The following table contains calculated values of the lattice parameter a and density for 8 crystals of the NiAs type. The calculations were performed in GPAW 26.7.0 with PBE. The mean atomic mass is not a calculated result. It follows directly from the chemical formula.

\begin{tabular}{lrrr}
\hline
crystal & a (Å) & mean atomic mass (u) & density (g/cm³) \\
\hline
ZnIr & 4.0416 & 128.80 & 12.3 \\
PtTe & 4.2691 & 161.34 & 12.1 \\
AlIr & 3.5310 & 109.60 & 11.4 \\
PdGe & 3.6987 & 89.53 & 8.6 \\
AlRh & 2.9005 & 64.95 & 7.5 \\
VAs & 3.2834 & 62.93 & 6.8 \\
ZrC & 3.3702 & 51.62 & 6.6 \\
AlCo & 2.7138 & 42.96 & 5.8 \\
\hline
\end{tabular}

The largest lattice parameter a in the table belongs to PtTe (4.2691 Å). The smallest belongs to AlCo (2.7138 Å). In general, crystals with a larger lattice parameter a also have a higher mean atomic mass, although the relation is not strict. This does not hold for ZrC and AlRh. The lattice parameter a is 3.3702 Å for ZrC and 2.9005 Å for AlRh, whereas the mean atomic mass is 51.62 u for ZrC and 64.95 u for AlRh, so that the mean atomic mass of ZrC is lower. Substituting one element by its heavier group neighbours increases the lattice parameter a step by step (AlCo 2.7138 Å, AlRh 2.9005 Å, AlIr 3.5310 Å). The 3 crystals that contain aluminium have a mean lattice parameter a of 3.0484 Å, compared with 3.7326 Å for the remaining crystals.

The densities here are likely slightly too low, since PBE usually gives volumes slightly larger than measured.